**Crystals that contain gallium: shear modulus, formation energy and bulk modulus**

For 9 crystals that contain gallium, the shear modulus, formation energy and bulk modulus given below were obtained from PET-OMAD-S calculations carried out in UPET 0.3.1.

| crystal | shear modulus (GPa) | formation energy (eV/atom) | bulk modulus (GPa) |
|---|---|---|---|
| Al3Ga3In2N8 (Pm) | 86 | −0.733 | 171.1 |
| Al2Ga2In4Sb3As5 (Pm) | 23 | −0.165 | 51.6 |
| GaInAsN (I2_12_12_1) | 45 | −0.130 | 93.6 |
| AlGaIn2Sb4 (Pmm2) | 23 | −0.087 | 44.1 |
| YAlGaN3 (Cm) | 67 | −1.221 | 160.6 |
| Ca2GaIn (Amm2) | 23 | −0.470 | 34.2 |
| Al2Ga3As4P (Cm) | 37 | −0.374 | 67.6 |
| Al4Ga4SbAs7 (Pm) | 36 | −0.335 | 63.0 |
| YGaInN3 (Cm) | 46 | −0.700 | 138.3 |

A higher shear modulus is, for most entries, accompanied by a lower formation energy. The trend does not hold for GaInAsN and Ca2GaIn. Although the shear modulus of GaInAsN, 45 GPa, is higher than that of Ca2GaIn, 23 GPa, the formation energy of GaInAsN (−0.130 eV/atom) is higher than that of Ca2GaIn (−0.470 eV/atom). Averaged over the 4 crystals that contain nitrogen, the formation energy is −0.696 eV/atom. For the remaining crystals the mean is −0.286 eV/atom. The formation energy ranges from −1.221 eV/atom for YAlGaN3 to −0.087 eV/atom for AlGaIn2Sb4.